### Computed band gap, electron affinity and ionisation energy for films that contain oxygen

For 13 films that contain oxygen I have computed the band gap, electron affinity and ionisation energy with vdW-DF-C09, using SIESTA. The results are collected in the table below. Before these calculations, I relaxed the structures with a different method, PBEsol.

| crystal | crystal structure | film | band gap (eV) | electron affinity (eV) | ionisation energy (eV) |
|---|---|---|---|---|---|
| MgZn3O4(11-20) | P3m1 | 6.5 Å | 2.0 | 4.010 | 6.0 |
| Cu2O(111) | Pn-3m | 4.9 Å | 0.8 | 4.583 | 5.4 |
| TaNbO5(010) | Cm | 3.8 Å | 2.6 | 3.915 | 6.6 |
| AlInCu2O4(010) | C2/m | 4.6 Å | 0.5 | 4.447 | 4.9 |
| LiHC2O2(010) | P-1 | 9.4 Å | 2.9 | 3.272 | 6.2 |
| Al2O3(0001) | R-3c | 8.7 Å | 4.9 | 1.861 | 6.8 |
| ZrHfO4(110) | I4_1/a | 3.6 Å | 3.6 | 2.494 | 6.1 |
| Ta2O5(010) | Pmmn | 6.5 Å | 1.8 | 3.654 | 5.4 |
| V2CdO6(010) | C2/m | 3.5 Å | 2.5 | 5.154 | 7.6 |
| In2O3(100) | Pbcn | 15.9 Å | 1.0 | 5.015 | 6.0 |
| SiGeO4(100) | P-42_1m | 6.5 Å | 2.9 | 5.616 | 8.5 |
| SrHfO3(100) | I4/mcm | 5.7 Å | 3.9 | 1.225 | 5.1 |
| HfO2(001) | P4_2/mnm | 6.4 Å | 4.3 | 2.087 | 6.4 |

Looking down the table, I see that the crystals with a larger band gap mostly show a smaller electron affinity. Consider SiGeO4(100) and Ta2O5(010). The band gap is 2.9 eV for SiGeO4(100) and 1.8 eV for Ta2O5(010), so SiGeO4(100) has the larger band gap. Its electron affinity, however, is larger: 5.616 eV, as against 3.654 eV.